Crystals of space group Ima2: formation energies

Using VASP and PBE, I worked out the formation energies of 6 crystals of space group Ima2. The results are gathered in the table. The mean atomic mass in the table follows from the formula alone, not from any calculation.

| crystal | mean atomic mass (u) | formation energy (eV/atom) |
|---|---|---|
| Ca2In2O5 | 43.31 | −2.1322 |
| Sr2In2O5 | 53.88 | −2.1111 |
| Ba2In2O5 | 64.92 | −2.0450 |
| Hf2TeS3 | 96.79 | −1.3655 |
| Mo2TeS3 | 69.28 | −0.5069 |
| HgCdTe2 | 142.05 | −0.3078 |

The mean atomic mass and the formation energy largely move in step: the higher the one, the higher the other, as a rule. Hf2TeS3 and Mo2TeS3 break the pattern. With 96.79 u, Hf2TeS3 has the higher mean atomic mass (against 69.28 u for Mo2TeS3), while its formation energy of −1.3655 eV/atom is lower than the −0.5069 eV/atom of Mo2TeS3. The formation energies range from −2.1322 eV/atom for Ca2In2O5 up to −0.3078 eV/atom for HgCdTe2.